**Crystals that contain cobalt: calculated density, formation energy and volume per atom**

Below are 16 crystals that contain cobalt. Their density, formation energy and volume per atom come from PET-OMat-S calculations carried out in UPET.

\begin{tabular}{lrrrr}
\hline
crystal & structure & density (g/cm³) & formation energy (eV/atom) & volume per atom (Å³) \\
\hline
La2AlCo2As & P4mm & 6.471 & -0.5906 & 21.3 \\
Ti2CoCu & P4/mmm & 6.556 & -0.2207 & 13.8 \\
Co4Si3Ge & R3 & 7.242 & -0.4913 & 11.3 \\
AlFe2Co3 & P-3m1 & 7.540 & -0.2497 & 11.6 \\
CoAuSn8 & C222 & 8.172 & -0.0858 & 24.5 \\
MnCoGe & P6\_3/mmc & 8.388 & -0.2072 & 12.3 \\
CoPdSbAs & Pmm2 & 8.607 & -0.2337 & 17.5 \\
FeCo8Ni3 & P-31m & 8.938 & 0.0055 & 10.9 \\
Ti3Co8W & R3m & 9.109 & -0.2166 & 12.1 \\
ZrCo5PtGe6 & Cmm2 & 9.326 & -0.3249 & 13.9 \\
CoAg & Cmmm & 9.430 & 0.4720 & 14.7 \\
Fe6Co6NiPt & P4mm & 9.524 & -0.0367 & 11.7 \\
FeCo3Ni3Pd2 & P31m & 9.641 & 0.0262 & 11.9 \\
CoPd & CsCl type & 10.225 & 0.1856 & 13.4 \\
TaNbCo4 & P-6m2 & 11.148 & -0.1847 & 12.7 \\
CoNi2PdPt & Pm & 12.267 & 0.0177 & 12.9 \\
\hline
\end{tabular}

The largest volume per atom belongs to CoAuSn8, at 24.5 Å³. The smallest belongs to FeCo8Ni3, at 10.9 Å³. Knowing the density of a crystal in this table says little about its volume per atom. To obtain density, divide the mean atomic mass by the volume per atom. If the mass is in u and the volume in Å³, the result times 1.6605 is the density in g/cm³. The 4 crystals that contain iron have a mean volume per atom of 11.5 Å³, the others one of 15.0 Å³. Some of the crystals here exist only on paper. Calculations of this type do not decide whether they can be made.